**Calculated formation energy and volume per atom for crystals of space group I4/mmm**

The unnamed code was used with PBE for all entries. The table holds formation energy and volume per atom. It covers 19 crystals of space group I4/mmm.

| crystal | formation energy (eV/atom) | volume per atom (Å³) |
|---|---|---|
| Cd2Sn2PbS5 | -0.47 | 23.90 |
| Nd2CoO4 | -2.52 | 12.71 |
| La2NiS4 | -1.51 | 23.21 |
| LuNi2B2C | -0.52 | 10.60 |
| Rb5Ca2As3 | -0.55 | 37.41 |
| ZrRu2N3 | -0.08 | 10.66 |
| Ba4ZrTiSn2O12 | -2.68 | 14.26 |
| InSn3 | 0.04 | 27.87 |
| TiAl2Ni | -0.32 | 14.20 |
| YScGe | -0.75 | 23.38 |
| Mn2CoNi12Pt | -0.06 | 11.52 |
| Cs2Pb2I5Br | -1.18 | 50.76 |
| Hf2NbN3 | -1.44 | 11.49 |
| Be12Co | -0.04 | 8.05 |
| ZrGa3 | -0.49 | 17.49 |
| Ti2Cd | -0.08 | 18.49 |
| Pt5Rh3 | -0.01 | 15.04 |
| TaBe12 | -0.14 | 8.62 |
| Ti2CdPb | 0.04 | 19.81 |

The formation energy and the volume per atom show no clear relation in this table.